Calculated band gap, effective hole mass and effective electron mass of crystals that contain antimony

For 9 crystals that contain antimony, the band gap, effective hole mass and effective electron mass were calculated with LDA using FLEUR, and the results are collected in the following table. Structural relaxation had already been done with PBEsol, and the calculations use those structures. The mean atomic mass follows from the chemical formula alone and is not a result of the calculations.

\begin{tabular}{lrrrrr}
\hline
crystal & structure & mean atomic mass (u) & band gap (eV) & hole mass (mₑ) & electron mass (mₑ) \\
\hline
ZrCoSb & half-Heusler & 90.6 & 1.076 & 1.2 & 1.69 \\
Mg3SbH3 & Pm-3m & 28.2 & 1.238 & 0.6 & 0.22 \\
OsSb2 & Pnnm & 144.6 & 0.320 & 0.4 & 0.67 \\
Al3SbAs2 & P3m1 & 58.8 & 0.553 & 0.2 & 0.09 \\
CaMg2Sb2 & P-3m1 & 66.4 & 0.687 & 0.2 & 0.29 \\
Al3Sb2As & Imm2 & 66.6 & 0.990 & 0.2 & 0.36 \\
Al2GaSbAs2 & I-4m2 & 65.9 & 0.766 & 0.1 & 0.06 \\
Ca3SbN & Pm-3m & 51.2 & 0.323 & 0.1 & 0.13 \\
Na3Sb & Fm-3m & 47.7 & 0.374 & 0.1 & 0.04 \\
\hline
\end{tabular}

On the whole, a larger effective hole mass goes with a larger effective electron mass in this table. An exception to the tendency is found in Mg3SbH3 and Al3Sb2As, where the effective hole mass is larger for Mg3SbH3 (0.6 mₑ versus 0.2 mₑ) while the effective electron mass of Mg3SbH3 is smaller (0.22 mₑ versus 0.36 mₑ). Of all the entries, ZrCoSb reaches the largest effective electron mass and Na3Sb the smallest effective electron mass, at 1.69 mₑ and 0.04 mₑ respectively.